Change in volume per atom and distance to the site's neighbours for a set of point defects in crystals that contain oxygen

The values of change in volume per atom and distance to the site's neighbours in this table are calculated, not measured. They come from PBE runs in Quantum ESPRESSO for 10 point defects in crystals that contain oxygen.

| crystal | crystal structure | defect | change in volume (%) | mean distance to neighbours (Å) |
|---|---|---|---|---|
| NbO | Pm-3m | 16.7% Sb | 8.6 | 2.53 |
| IrRu3O8 | Pmmm | 12.5% N | 0.0 | 1.93 |
| Li2PdP2O7 | Imma | N-doped, cell of 24 atoms | -2.7 | 1.60 |
| VCrO3 | R32 | Ni-doped, cell of 40 atoms | -0.1 | 2.07 |
| Re2MoO9 | Cmmm | Br-doped, cell of 24 atoms | 6.0 | 2.27 |
| PbTiO3 | P4mm | 5.56% N, +0.5% biaxial strain in the (001) plane | -0.8 | 1.82 |
| Al2O3 | R-3c | Si-doped, cell of 40 atoms | 1.4 | 2.05 |
| TiSiO4 | Cmmm | 6.25% F | 0.9 | 2.08 |
| IrO2 | P4_2/mnm | F-doped, cell of 24 atoms | 1.2 | 2.10 |
| ZrO2 | Ccce | 6.25% F, +1.5% biaxial strain in the (110) plane | 0.6 | 2.16 |

The change in volume per atom is largest for NbO with 16.7% Sb, with 8.6 %. It is smallest for N-doped Li2PdP2O7, with -2.7 %. Crystals with a larger distance to the site's neighbours mostly have a larger change in volume per atom as well. The tendency has exceptions. ZrO2 with 6.25% F has a larger distance to the site's neighbours than Si-doped Al2O3, at 2.16 Å against 2.05 Å. Yet its change in volume per atom is smaller, at 0.6 % against 1.4 %.